Band gap and volume per atom for crystals that contain scandium, as calculated

We list below the band gap and volume per atom of 8 crystals that contain scandium. None of these numbers is measured: all come from LDA calculations run in CP2K.

| crystal | structure | band gap (eV) | volume per atom (Å³) |
|---|---|---|---|
| ScAs | rock salt | 0.00 | 19.26 |
| ScP | rock salt | 0.00 | 17.63 |
| ScAlTe2H2 | Pmm2 | 0.00 | 16.73 |
| Sc2InN3 | I-4m2 | 1.98 | 14.29 |
| ScAlIn4N6 | P3m1 | 0.78 | 14.18 |
| ScAlN2 | R3m | 2.93 | 12.02 |
| YScAlN3 | Imm2 | 0.38 | 11.15 |
| ScBN2 | R3m | 2.42 | 9.55 |

As a rule of thumb, a larger volume per atom goes with a smaller band gap in this table, with some exceptions. Sc2InN3 and YScAlN3 go against this. Although Sc2InN3 has the larger volume per atom of the two (14.29 Å³ and 11.15 Å³), its band gap of 1.98 eV is larger than the 0.38 eV of YScAlN3. Although Sc2InN3 and ScAlIn4N6 are nearly equal in volume per atom, at 14.29 Å³ and 14.18 Å³, they differ clearly in band gap, at 1.98 eV and 0.78 eV.